We calculated the formation energy and volume per atom of 8 crystals of space group Pm-3m. The method was MACE-MPA-0. The program was MACE. The results are collected in the table below. Note the mean atomic mass in the table. It depends only on the formula and is not a calculation result.

```
crystal   formation energy (eV/atom)  volume per atom (Å³)  mean atomic mass (u)
AlIn3N4                         0.04                  12.0                    53
Mn3ZnC                         -0.07                  11.6                    48
NiRu3Si8                       -0.32                  14.8                    49
Nb3WC4                         -0.36                  11.2                    64
Sc3AlC                         -0.62                  18.2                    35
Ca3GeS                         -0.92                  28.5                    45
Mg3SiO                         -1.03                  15.4                    23
Sc3AlN                         -1.10                  17.1                    35
```

- A pattern appears when we sort by formation energy. As the formation energy becomes higher, the mean atomic mass mostly becomes higher. Some crystals may break the pattern.
- Take Mn3ZnC and Nb3WC4 as a counterexample. Their formation energy values are -0.07 eV/atom and -0.36 eV/atom. Their mean atomic mass values are 48 u and 64 u. So Mn3ZnC has the higher formation energy, but its mean atomic mass is lower.
- Which crystal has the highest formation energy? The answer is AlIn3N4, with 0.04 eV/atom. The lowest formation energy is found for Sc3AlN, with -1.10 eV/atom.